**Results: formation energy, minimum direct gap and mean nearest-neighbour distance of crystals that contain silicon**

In the table, 8 crystals that contain silicon are listed together with their formation energy, minimum direct gap and mean nearest-neighbour distance, obtained from rev-vdW-DF2 calculations performed in CP2K 2026.2. Unlike the other columns, the mean atomic mass is obtained directly from the composition.

| crystal | mean atomic mass (u) | formation energy (eV/atom) | minimum direct gap (eV) | mean nearest-neighbour distance (Å) |
|---|---|---|---|---|
| Si3N4 (I-43d) | 20 | -1.134 | 4.214 | 1.7554 |
| Si2GeN4 (R3m) | 26 | -0.752 | 2.548 | 1.8632 |
| ZrSiC2 (P3m1) | 36 | -0.080 | 1.146 | 1.9992 |
| SiSnS2F2 (Pmn2_1) | 41 | -1.445 | 1.738 | 2.0167 |
| HfSiC2 (P3m1) | 58 | -0.171 | 1.242 | 1.9870 |
| HfSiC2 (R3m) | 58 | -0.105 | 1.274 | 1.9721 |
| SiGe3 (R3m) | 61 | 0.019 | 0.154 | 2.4459 |
| Mg2SiSnAs4 (I-4) | 62 | -0.269 | 0.794 | 2.4903 |

An inverse relation between mean nearest-neighbour distance and minimum direct gap is observed: a larger mean nearest-neighbour distance mostly goes with a smaller minimum direct gap. Compare SiSnS2F2 and HfSiC2 (P3m1): the mean nearest-neighbour distance is larger for SiSnS2F2 (2.0167 Å against 1.9870 Å), whereas the minimum direct gap of SiSnS2F2 is larger (1.738 eV against 1.242 eV). This does not follow the tendency.